Band gaps of crystals that contain oxygen

Here are calculated values for 11 crystals that contain oxygen, covering band gaps, obtained with PBE using GPAW 26.7.0. These calculations start from structures that had already been relaxed with PBEsol. The mean atomic mass column comes straight from the chemical formula rather than from the calculations. As is usual for PBE, the calculated band gaps are likely smaller than the measured ones. These results do not show whether each crystal can be made in practice, and some of them exist only on paper.

| crystal | structure | mean atomic mass (u) | band gap (eV) |
|---|---|---|---|
| V2O3 | R-3m | 29.98 | 0.000 |
| ZrTi2SnO8 | P-4m2 | 36.14 | 2.550 |
| Nb2O5 | Cmmm | 37.97 | 1.559 |
| Nb2VMoO8 | Pm | 38.39 | 0.000 |
| KSbO3 | Pnma | 41.77 | 0.177 |
| RuO2 | rutile | 44.36 | 0.000 |
| ZrSO | P2_13 | 46.43 | 2.369 |
| LaGaO3 | cubic perovskite | 51.33 | 3.424 |
| Ba2TaAlO6 | P4/mmm | 57.86 | 0.927 |
| Ir3WO8 | R-3 | 74.04 | 0.000 |
| HfSnPb2O6 | P4/mmm | 80.76 | 2.492 |

For Nb2O5 and Nb2VMoO8 the mean atomic mass is practically the same (37.97 u and 38.39 u), whereas the band gap comes out at 1.559 eV and 0.000 eV respectively. Sorting by mean atomic mass tells little about the band gap here, as the two do not appear to be related.